Below are 8 films with (001) faces that contain oxygen. For each one, unnamed-code calculations at the r2SCAN+D3(BJ) level give the surface energy, electron affinity and band gap shown.

| crystal | crystal structure | film | surface energy (J/m²) | electron affinity (eV) | band gap (eV) |
|---|---|---|---|---|---|
| Na2Be2O3(001) | P2_1/c | 12.3 Å | 1.192 | 1.16 | 3.7 |
| HfO2(001) | P2_1/c | 10.5 Å | 1.952 | 2.80 | 4.7 |
| CO2(001) | P4_12_12 | 8.5 Å | -0.409 | 3.10 | 6.3 |
| SiO2(001) | rutile | 9.4 Å | 3.229 | 3.60 | 3.4 |
| LaSbO4(001) | Pbcn | 7.7 Å | 1.417 | 3.67 | 2.8 |
| Ag2CO3(001) | P2_1/m | 14.8 Å | 0.720 | 5.37 | 1.1 |
| Ag2SeO4(001) | Fddd | 15.7 Å | 0.502 | 5.39 | 1.1 |
| SnO2(001) | rutile | 9.7 Å | 2.298 | 5.57 | 1.3 |

The surface energy is highest for SiO2(001), at 3.229 J/m², and lowest for CO2(001), at -0.409 J/m². If you sort by electron affinity, the surface energies come out with no clear pattern. A similar electron affinity does not guarantee a similar surface energy: SiO2(001) and LaSbO4(001) have 3.60 eV and 3.67 eV, but 3.229 J/m² and 1.417 J/m².